This table gives calculated volume per atom and effective hole mass of 18 crystals of three elements. The calculations were done with r2SCAN in the unnamed code.

\begin{tabular}{lrr}
\hline
crystal & volume per atom (Å³) & hole mass (mₑ) \\
\hline
Ga3In2As5 (C2) & 24.89 & 0.1 \\
Zn3Hg2Se5 (Imm2) & 25.20 & 0.2 \\
MgHgTe2 (P3m1) & 34.67 & 0.2 \\
ZnGeP2 (I-42d) & 19.90 & 0.2 \\
ZnCd4Se5 (Imm2) & 27.51 & 0.2 \\
Zn2TeSe (P-4m2) & 25.59 & 0.3 \\
Zn4TeSe3 (P3m1) & 24.18 & 0.3 \\
ScIn3N4 (P3m1) & 15.27 & 0.4 \\
CaSiP2 (I-42d) & 21.65 & 0.4 \\
HfSi3C4 (P3m1) & 11.65 & 0.7 \\
Hf3Ti3N8 (Imm2) & 12.06 & 0.7 \\
TiNiSi (half-Heusler) & 14.18 & 1.0 \\
YAlO3 (P6\_3/mmc) & 11.75 & 1.2 \\
K3I2Cl (P-3m1) & 39.70 & 1.3 \\
Sr3Ti2O7 (I4/mmm) & 12.91 & 1.4 \\
RbBiTe2 (P6\_3/mmc) & 39.20 & 1.5 \\
K3MoCl6 (Fm-3m) & 30.59 & 2.8 \\
Sn2As2O7 (Fd-3m) & 12.22 & 3.0 \\
\hline
\end{tabular}

Sn2As2O7 and Ga3In2As5 mark the two ends of the range in effective hole mass, with 3.0 mₑ and 0.1 mₑ. Knowing the effective hole mass of a crystal in this table says little about its volume per atom. The 3 crystals that contain oxygen have a mean effective hole mass of 1.9 mₑ, the others one of 0.7 mₑ.